Computed band gap and transverse speed of sound of crystals that contain arsenic

The table lists band gap and transverse speed of sound for 11 crystals that contain arsenic. All values were calculated with PBEsol in VASP 6.6.1.

```
crystal         structure  band gap (eV)  transverse speed of sound (km/s)
RuAsN              Pmn2_1            0.0                               4.0
In4As3P             P-43m            0.0                               2.3
NiAs2                Pa-3            0.0                               2.9
Mg3SbAs              C2/m            0.4                               2.3
Ba2Mg4BiAs3            Cm            0.6                               2.5
RuAsS              P2_1/c            1.0                               3.9
MnPtAs       half-Heusler            0.0                               1.3
Na4Mg3ZnAs4         I-42m            0.8                               2.6
Ga3As2PO12             C2            3.4                               2.4
SrCaFe4As4           Cmmm            0.0                               3.0
Zn2Si2As3P             C2            1.0                               3.2
```

The transverse speed of sound ranges from 1.3 km/s for MnPtAs to 4.0 km/s for RuAsN. The transverse speed of sound does not follow the band gap in any clear way here. PBEsol tends to give band gaps below the measured values.